Here you will find 8 point defects in crystals that contain oxygen, each with its distance to the site's neighbours, substitution energy and change in volume per atom. None of these values are measured. They come from SevenNet-0 calculations run in SevenNet.

```
crystal    crystal structure                                                             defect  mean distance to neighbours (Å)  substitution energy (eV)  change in volume (%)
Si2SnO6                   C2                                          N-doped, cell of 36 atoms                            1.732                     4.996                −2.922
SiGeO4                C222_1                                          N-doped, cell of 24 atoms                            1.758                     4.985                 1.480
SiO2                   I-42d  Ga-doped, +1% biaxial strain in the (001) plane, cell of 24 atoms                            1.825                     5.215                 2.448
AlInCdO4                Imma                                         Ga-doped, cell of 28 atoms                            1.975                    −0.644                −1.600
Ga3InO6                   R3                                         Al-doped, cell of 40 atoms                            1.982                    −2.771                −0.886
ZrHfO4                  Cmmm                                         Ti-doped, cell of 24 atoms                            2.008                     1.788                −1.996
CaCu2O3                 Pmmn                                          F-doped, cell of 48 atoms                            2.056                    −1.002                 0.456
BaSrTi2O6               P4mm                                          F-doped, cell of 40 atoms                            2.146                    −0.704                −0.689
```

Across the table, a larger distance to the site's neighbours tends to go with a lower substitution energy. F-doped BaSrTi2O6 and Al-doped Ga3InO6 are an example where the tendency fails: the distance to the site's neighbours of F-doped BaSrTi2O6 is larger (2.146 Å against 1.982 Å), and still its substitution energy, −0.704 eV, is higher than the −2.771 eV found for Al-doped Ga3InO6. If you separate the 3 crystals that contain silicon from the others, their mean distance to the site's neighbours is 1.772 Å, against 2.033 Å for the remainder. All defects are neutral, and their energies refer to atoms exchanged with the pure elements.